Calculated densities of states near the Fermi level for crystals of space group P4/mmm

Below are densities of states near the Fermi level for 9 crystals of space group P4/mmm. The values come from PBEsol calculations run in VASP 6.6.1. Unlike the other columns, the mean atomic mass needs no calculation. The formula fixes it.

```
crystal    mean atomic mass (u)  DOS within 0.2 eV of the Fermi level (states/eV per atom)
Zn3GeO4                      42                                                       0.07
TiTaIr2                     153                                                       0.64
HfZnBi                      151                                                       0.66
Cu2AuSn                     111                                                       0.30
MnFeCo2                      57                                                       0.53
AlSnTe2                     100                                                       0.42
CoW                         121                                                       0.62
Ni5Si3Ge2                    52                                                       0.34
NaPbO2                       66                                                       0.18
```

HfZnBi has the highest density of states near the Fermi level in the table, 0.66 states/eV per atom. Zn3GeO4 has the lowest, 0.07 states/eV per atom. Mostly, the mean atomic mass is higher in crystals whose density of states near the Fermi level is higher. The tendency does not always hold. For MnFeCo2, the density of states near the Fermi level is higher than for Cu2AuSn (0.53 states/eV per atom against 0.30 states/eV per atom), and still its mean atomic mass is lower (57 u against 111 u).